# Table of bulk modulus, maximum zone-centre phonon frequency without LO shift and Young's modulus for crystals that contain magnesium

Listed here are bulk modulus, maximum zone-centre phonon frequency without LO shift and Young's modulus for 6 crystals that contain magnesium. The values were obtained from calculations with MACE-MPA-0 in MACE 0.3.16.

| crystal | structure | bulk modulus (GPa) | max. phonon at Γ, no LO shift (cm⁻¹) | Young's modulus (GPa) |
|---|---|---|---|---|
| MgZnO2 | P4/mmm | 165 | 460.38 | 222.41 |
| K2MgO2 | Immm | 33 | 457.27 | 31.66 |
| MgTiO3 | C2/c | 96 | 850.70 | 106.68 |
| MgCoO2 | Ama2 | 107 | 548.04 | 102.64 |
| MgHfFe2Pt2 | Imm2 | 174 | 298.45 | 184.23 |
| La3MgO | Pm-3m | 52 | 214.87 | 70.40 |

Where the bulk modulus is higher, the Young's modulus is usually higher too. One exception is given by MgCoO2 and MgTiO3, with values of bulk modulus of 107 GPa and 96 GPa and values of Young's modulus of 102.64 GPa and 106.68 GPa. Here the crystal with the higher bulk modulus, MgCoO2, has the lower Young's modulus. The Young's modulus ranges from 31.66 GPa for K2MgO2 to 222.41 GPa for MgZnO2.